For 13 crystals of two elements, the density and volume per atom were calculated with vdW-DF, using VASP, and the results are collected in the following table.

```
crystal,structure,density (g/cm³),volume per atom (Å³)
TiSi2,Fddd,3.9,14.8
TaF3,ReO3 type,5.4,18.1
WC,WC type,15.0,10.8
InPd,CsCl type,9.6,19.2
HfSi2,Cmcm,7.6,17.1
FeI2,CdI2 type,4.9,34.8
PbTe,rock salt,7.4,37.5
TiC,WC type,4.5,11.2
AuPd,rock salt,12.3,20.4
MoP,rock salt,6.7,15.8
HfC,rock salt,12.3,12.9
Au2Pb,cubic Laves,14.0,23.8
CaCl2,rutile,2.1,29.9
```

For the crystals listed here, the volume per atom cannot be predicted from the density in any clear way. Density equals mean atomic mass over volume per atom. If the mass is expressed in u and the volume in Å³, a factor of 1.6605 converts the result to g/cm³. Of the crystals listed, PbTe has the largest volume per atom (37.5 Å³), while WC has the smallest volume per atom (10.8 Å³). The table may be divided into the 3 crystals that contain carbon and the others. The mean volume per atom is 11.6 Å³ in the first group and 23.1 Å³ in the second.